This table collects 17 crystals that contain silicon together with their density and volume per atom. The values come from calculations with AM05, run in VASP. Unlike the other columns, the mean atomic mass is not calculated from the crystal structure but from the formula alone. One caution: these calculations can't show whether every crystal here can be made. Some are only known on paper.

\begin{tabular}{lrrrr}
\hline
crystal & structure & density (g/cm³) & volume per atom (Å³) & mean atomic mass (u) \\
\hline
PtSi & zinc blende & 9.6 & 19.358 & 111.58 \\
Si4Ge3C & P-43m & 4.0 & 17.910 & 42.78 \\
CaIrSi3 & I4mm & 6.2 & 17.036 & 63.31 \\
SiO2 & C2/c & 2.1 & 15.778 & 20.03 \\
ZrHfTi2Si4 & Pm & 6.3 & 15.703 & 59.72 \\
Pd3RuSi8 & Pm-3m & 5.8 & 15.319 & 53.75 \\
Pt4SiGe & P-6m2 & 16.5 & 14.808 & 146.84 \\
TaNiSi & half-Heusler & 10.1 & 14.646 & 89.24 \\
ZrVSi4 & F222 & 4.9 & 14.281 & 42.42 \\
Pt2Si & P-62m & 16.2 & 14.253 & 139.41 \\
Pd2Pt4Si3 & Amm2 & 14.2 & 14.045 & 119.71 \\
ZrCo6Si2Ge4 & P-6m2 & 8.2 & 12.364 & 60.89 \\
TiCo6Si2Ge4 & P-6m2 & 7.9 & 12.064 & 57.55 \\
Ni4Si3Ge & Cmc2\_1 & 6.7 & 12.063 & 48.96 \\
Hf4SiGeSn2O16 & Pmmm & 7.9 & 11.411 & 54.50 \\
HfSiGe2O8 & Cmmm & 6.7 & 9.840 & 39.99 \\
SrSiO3 & cubic perovskite & 5.5 & 9.801 & 32.74 \\
\hline
\end{tabular}

The density runs from 2.1 g/cm³ for SiO2 up to 16.5 g/cm³ for Pt4SiGe. Crystals with a higher mean atomic mass mostly have a higher density as well.

Here is one case that does not fit: the mean atomic mass is 63.31 u for CaIrSi3 and 54.50 u for Hf4SiGeSn2O16, while the density is 6.2 g/cm³ for CaIrSi3 and 7.9 g/cm³ for Hf4SiGeSn2O16, so CaIrSi3 has the lower density of the two. Although its atoms are heavier, CaIrSi3 is less dense than Hf4SiGeSn2O16. The reason is the volume per atom: 17.036 Å³ for CaIrSi3 against 11.411 Å³ for Hf4SiGeSn2O16. Since density is mean atomic mass over volume per atom, that is all there is to it. If you take only the 4 crystals that contain platinum, their density averages 14.1 g/cm³, compared with 6.3 g/cm³ for the rest.